Comparison of Poisson's ratio and shear modulus across crystals of space group Cmmm

Below are the Poisson's ratio and shear modulus of 12 crystals of space group Cmmm. Every value was computed with PET-OMat-S using UPET.

```
crystal     Poisson's ratio  shear modulus (GPa)
Ni3Ag2Ru5            0.3308                77.58
HfNbO4               0.3259                81.78
Nb3WO8               0.3160                91.28
ZrMo3N4              0.3909                68.22
Co2WMo               0.3089               111.37
NiIr2RuSi8           0.3778                43.93
MoTe2O9              0.2059               100.96
TaNbMo2              0.3741                59.15
VWSi4                0.2031               140.92
Fe2CoPd              0.3632                50.82
V8N5                 0.3053               115.28
Ta2NbC3              0.2617               174.00
```

The Poisson's ratio is highest for ZrMo3N4 and lowest for VWSi4, at 0.3909 and 0.2031 respectively. On the whole, crystals with a higher Poisson's ratio have a lower shear modulus, though the trend is not strict. This does not hold for ZrMo3N4 and Fe2CoPd. The Poisson's ratio of ZrMo3N4 is higher (0.3909 against 0.3632), but its shear modulus of 68.22 GPa is higher than the 50.82 GPa of Fe2CoPd.